# Mean nearest-neighbour distance, density of states near the Fermi level and density of crystals of space group P-6m2

Here we give the mean nearest-neighbour distance, density of states near the Fermi level and density for 16 crystals of space group P-6m2. These are calculated values, obtained with PBE in VASP 6.6.1. The mean atomic mass depends only on the formula, so it is not a result of the calculations.

```
crystal    mean nearest-neighbour distance (Å)  DOS within 0.2 eV of the Fermi level (states/eV per atom)  mean atomic mass (u)  density (g/cm³)
Mo2PN                                     2.28                                                       0.65                  59.2            8.039
IrRu3                                     2.66                                                       0.80                 123.9           14.751
AlNi3Bi                                   2.43                                                       0.63                  82.4            8.772
Na2TaZnO4                                 2.04                                                       0.13                  44.5            5.131
Co4WMo3                                   2.62                                                       1.07                  88.4           11.038
Ti4AlCdC2                                 2.33                                                       0.54                  44.4            5.055
Nb4WC2N3                                  2.22                                                       0.36                  62.2            9.415
Mn3Cr3Bi2                                 2.49                                                       0.89                  92.3            9.732
La2TaNbN4                                 2.32                                                       0.15                  76.0            9.367
Co3Ir                                     2.50                                                       1.18                  92.3           12.645
LaInGe                                    2.93                                                       0.29                 108.8            6.796
VIr6Re                                    2.70                                                       0.68                 173.8           20.182
Mn6PdIr                                   2.43                                                       0.77                  78.5           11.072
NbCrC2                                    2.12                                                       0.59                  42.2            7.024
Nb2SeS                                    2.55                                                       0.75                  74.2            7.361
Sr2AgAuP2                                 2.79                                                       0.03                  90.3            6.340
```

Of all the crystals in the table, Co3Ir has the highest density of states near the Fermi level (1.18 states/eV per atom) and Sr2AgAuP2 has the lowest density of states near the Fermi level (0.03 states/eV per atom). There is a general trend for the density of states near the Fermi level and the density to rise together, although it does not hold for every crystal. Co4WMo3 goes against the trend when set beside VIr6Re. Its density of states near the Fermi level is higher, 1.07 states/eV per atom against 0.68 states/eV per atom, while its density is lower, 11.038 g/cm³ against 20.182 g/cm³. The 4 crystals that contain iridium have a mean density of states near the Fermi level of 0.86 states/eV per atom, compared with 0.51 states/eV per atom for the rest.